## Computed maximum atomic spin moment and gap between filled and empty levels for point defects in crystals that contain chlorine

Here we have 7 point defects in crystals that contain chlorine. For each one, the maximum atomic spin moment and gap between filled and empty levels were calculated with r2SCAN+D3(BJ) in GPAW.

```
crystal,crystal structure,defect,max. spin moment of an atom (μB),gap between filled and empty levels (eV)
MgZnCl4,P-4m2,6.25% Se,0.39,1.25
BeCl2,Ibam,25% Te,0.39,1.16
Mg3ICl5,P31m,"Cu interstitial, cell of 28 atoms",0.20,0.87
TaI2Cl2,Immm,"I vacancy (site 2 of 2), cell of 29 atoms",0.24,0.59
BiSCl,Pnma,"Bi vacancy, cell of 23 atoms",0.15,0.58
ZnCd2Cl6,P-3m1,25% Ga,0.37,0.19
ZrNCl,R-3m,"S-doped, cell of 24 atoms",0.18,0.00
```

In the table, MgZnCl4 with 6.25% Se has the largest gap between filled and empty levels. That value is 1.25 eV. At the other end sits S-doped ZrNCl, with 0.00 eV. Now compare the maximum atomic spin moment with the gap between filled and empty levels. Crystals whose maximum atomic spin moment is larger mostly have a larger gap between filled and empty levels too. This is a tendency, not a strict rule. Compare ZnCd2Cl6 with 25% Ga with the Cu interstitial in Mg3ICl5. The maximum atomic spin moment is 0.37 μB for ZnCd2Cl6 with 25% Ga and 0.20 μB for the Cu interstitial in Mg3ICl5. The gap between filled and empty levels is 0.19 eV for ZnCd2Cl6 with 25% Ga and 0.87 eV for the Cu interstitial in Mg3ICl5. So here the trend breaks, since the gap between filled and empty levels of ZnCd2Cl6 with 25% Ga is smaller.